The values below are calculated, not measured. They give the substitution energy and density of states near the Fermi level of 19 point defects in crystals that contain titanium, from PBEsol runs in VASP.

\begin{tabular}{lrrrr}
\hline
crystal & crystal structure & defect & substitution energy (eV) & DOS within 0.4 eV of the Fermi level (states/eV per atom) \\
\hline
Ti4NbRu5 & P4/m & Ta-doped, cell of 30 atoms & 0.890 & 0.505 \\
Ti2Al2RhRu3 & P4/mmm & Pd-doped, cell of 32 atoms & 0.501 & 0.452 \\
Ti2NbAl3 & P-3m1 & In-doped, cell of 36 atoms & 0.571 & 0.674 \\
TiVSi4 & P2\_1/m & W-doped, cell of 24 atoms & 1.120 & 0.509 \\
Ti & hcp & V-doped, cell of 36 atoms & 0.535 & 1.243 \\
TiAl3 & I4/mmm & Hg-doped, cell of 36 atoms & 0.798 & 0.478 \\
Ti3Sn & P6\_3/mmc & Pb-doped, cell of 24 atoms & 0.946 & 1.214 \\
Ti2ReB2 & P4/mbm & W-doped, cell of 30 atoms & 0.911 & 0.309 \\
ZrHfTi2N4 & Pmmm & Mo-doped, cell of 32 atoms & 2.786 & 0.389 \\
Ti3SeS2 & Cm & Hf-doped, cell of 36 atoms & 0.154 & 0.322 \\
TiSi2 & Cmcm & Ge-doped, cell of 30 atoms & 0.330 & 0.287 \\
Ti2AlN & P6\_3/mmc & S-doped, cell of 32 atoms & 2.656 & 0.455 \\
Zr2HfTiN2 & Amm2 & S-doped, cell of 24 atoms & 1.259 & 0.495 \\
ScTiN2 & P4/mmm & Al-doped, cell of 32 atoms & 1.807 & 0.275 \\
TiV3O8 & C2/m & Bi-doped, cell of 36 atoms & 4.647 & 0.402 \\
Ti5Si3 & P6\_3/mcm & Al-doped, cell of 48 atoms & 1.566 & 0.702 \\
Ti3Ta3Al2C4 & P-3m1 & Mo-doped, cell of 48 atoms & 1.061 & 0.302 \\
TiTaC2 & R-3m & Zr-doped, cell of 32 atoms & -0.406 & 0.274 \\
TiSn2Se6 & – & As-doped, sheet, cell of 27 atoms & 1.396 & 0.299 \\
\hline
\end{tabular}

Bi-doped TiV3O8 has the highest substitution energy in the table, 4.647 eV. Zr-doped TiTaC2 has the lowest, -0.406 eV. The substitution energy does not follow the density of states near the Fermi level in any clear way here. Al-doped ScTiN2 and Zr-doped TiTaC2 are close in density of states near the Fermi level, with 0.275 states/eV per atom and 0.274 states/eV per atom. In substitution energy they are far apart, at 1.807 eV and -0.406 eV. The mean substitution energy is 2.127 eV for the 4 crystals that contain nitrogen, and 1.001 eV for the rest. All defects here carry no charge. The energies assume that atoms are exchanged with the pure elements.